## Crystals that contain antimony: volume per atom, band gap, density and formation energy

The table below lists the volume per atom, band gap, density and formation energy of 11 crystals that contain antimony, all calculated with MS2 in VASP 6.6.1.

| crystal | structure | volume per atom (Å³) | band gap (eV) | density (g/cm³) | formation energy (eV/atom) |
|---|---|---|---|---|---|
| K3Sb | P6_3/mmc | 43.1 | 0.727 | 2.3 | -0.41 |
| K5NaSb2 | P3m1 | 40.9 | 0.661 | 2.3 | -0.40 |
| K2NaSb | P6_3mc | 38.9 | 0.655 | 2.4 | -0.38 |
| Al2BSb2As | P3m1 | 23.4 | 0.421 | 4.5 | -0.02 |
| Al3InSb4 | P-43m | 30.6 | 1.192 | 4.6 | -0.18 |
| AlGaSbAs | R3m | 25.7 | 0.703 | 4.7 | -0.31 |
| AlSb2As3 | I-4m2 | 27.7 | 0.000 | 4.9 | 0.10 |
| In2SbAs | Cm | 31.4 | 0.000 | 5.6 | -0.14 |
| GaAlSb2 | C222 | 22.7 | 0.000 | 6.2 | 0.01 |
| BiSb | wurtzite | 39.8 | 0.000 | 6.9 | 0.19 |
| BiSb | P2/m | 32.1 | 0.000 | 8.6 | 0.01 |

Most of the time, the crystals whose formation energy is higher are the ones whose band gap is smaller. This does not hold for Al3InSb4 and K5NaSb2, though: the formation energy of Al3InSb4 is higher (-0.18 eV/atom compared with -0.40 eV/atom), yet its band gap is larger than that of K5NaSb2 (1.192 eV compared with 0.661 eV).